### Calculated band gaps of crystals that contain carbon

The table lists the band gaps of 10 crystals that contain carbon, calculated with PBE0 in VASP. The structures were relaxed beforehand with LDA. The mean atomic mass needs no calculation beyond the formula.

```
crystal,mean atomic mass (u),band gap (eV)
CO2 (rutile),14.7,2.85
TiSi7C8 (P3m1),21.3,2.23
Al2CS (R3m),24.5,2.35
Si11C (R3),26.7,1.56
Si14SnC (P-42m),32.7,1.37
TiGeC2 (P6_3mc),36.1,2.70
BaCO3 (Pnma),39.5,7.08
BaCO3 (R32),39.5,6.90
BaCO3 (P6_3/mmc),39.5,6.36
BaCO3 (C2/m),39.5,6.97
```

Of all entries, BaCO3 (Pnma) has the largest band gap (7.08 eV) and Si14SnC the smallest (1.37 eV). In most cases, the crystals with the larger band gap also have the higher mean atomic mass. CO2 and Si14SnC run against this: CO2 has the larger band gap (2.85 eV against 1.37 eV), yet its mean atomic mass is lower (14.7 u against 32.7 u). Averaged over the 4 crystals that contain barium, the band gap is 6.83 eV, against 2.18 eV for the others.